## Films that contain silicon: work function, surface energy and density of states near the Fermi level

Calculations with r2SCAN in GPAW 26.7.0 were carried out for 11 films that contain silicon. The table gives the resulting work function, surface energy and density of states near the Fermi level.

```
crystal          crystal structure    film  work function (eV)  surface energy (J/m²)  DOS within 0.2 eV of the Fermi level (states/eV per atom)
TaSi2(11-20)                P6_222   4.0 Å                 4.6                    2.1                                                      0.569
TiMoSi2(100)                Pmn2_1   5.9 Å                 4.5                    2.0                                                      0.697
NbSi2(0001)                 P6_422   8.8 Å                 4.0                    2.4                                                      0.722
Ti2SiGe(100)                Pmn2_1   9.2 Å                 3.9                    1.7                                                      0.494
BaMgSi(100)                 P4/nmm  11.5 Å                 2.9                    0.9                                                      0.182
ZrSi(001)                     Pnma  10.6 Å                 3.9                    2.4                                                      0.640
NiIrSi2(100)                Pmn2_1   6.9 Å                 4.9                    2.2                                                      0.484
Si7C(100)                     C2/m  11.2 Å                 4.5                   −0.3                                                      0.327
ZrCuSiP(100)                P4/nmm   3.6 Å                 4.8                    1.6                                                      0.350
NbWSi2C4(11-20)               P3m1   7.8 Å                 4.2                    1.9                                                      0.223
CoPtSiGe(010)               Pmc2_1  12.1 Å                 4.6                    1.9                                                      0.318
```

The highest density of states near the Fermi level in the table belongs to NbSi2(0001), at 0.722 states/eV per atom. The lowest belongs to BaMgSi(100), at 0.182 states/eV per atom. In most cases, a crystal with a higher density of states near the Fermi level also has a higher surface energy. ZrCuSiP(100) and NbWSi2C4(11-20) run against this tendency. ZrCuSiP(100) has the higher density of states near the Fermi level of the two (0.350 states/eV per atom against 0.223 states/eV per atom), yet its surface energy is lower (1.6 J/m² against 1.9 J/m²).